**Films with (11-20) faces, computed mean nearest-neighbour distance, surface energy and band gap**

Below are mean nearest-neighbour distance, surface energy and band gap of 10 films with (11-20) faces. The values come from PBEsol calculations run in VASP.

```
crystal,crystal structure,film,mean nearest-neighbour distance (Å),surface energy (J/m²),band gap (eV)
GaSiO3(11-20),P-31m,9.4 Å,1.7668,1.22,3.27
AuAsTe2(11-20),P3m1,4.7 Å,2.6180,0.15,0.23
WMoB4(11-20),R3m,4.5 Å,1.8874,3.28,0.00
CoNiPt(11-20),P3m1,6.6 Å,2.3973,2.37,0.00
GaAlN2(11-20),R-3m,4.4 Å,2.0135,2.88,0.00
Mo2N(11-20),R-3m,4.3 Å,1.9786,3.02,0.00
MgS(11-20),wurtzite,10.1 Å,2.3986,0.61,3.38
MgCdTe2(11-20),R3m,4.6 Å,2.7303,0.28,2.39
Ru2N(11-20),R-3m,4.1 Å,1.8516,2.08,0.00
SnPbTe2(11-20),R-3m,4.5 Å,2.9585,0.26,0.81
```

At the top of the mean nearest-neighbour distance range is SnPbTe2(11-20) with 2.9585 Å. At the bottom is GaSiO3(11-20) with 1.7668 Å. A higher surface energy generally goes with a smaller mean nearest-neighbour distance, though not in every case.

The tendency does not hold for GaAlN2(11-20) and GaSiO3(11-20). Despite a higher surface energy (2.88 J/m² against 1.22 J/m²), GaAlN2(11-20) has a larger mean nearest-neighbour distance, 2.0135 Å against 1.7668 Å. Comparing Mo2N(11-20) with Ru2N(11-20) gives a further exception. With 3.02 J/m², the surface energy of Mo2N(11-20) is higher than the 2.08 J/m² of Ru2N(11-20), but the mean nearest-neighbour distance of Mo2N(11-20) is larger: 1.9786 Å versus 1.8516 Å.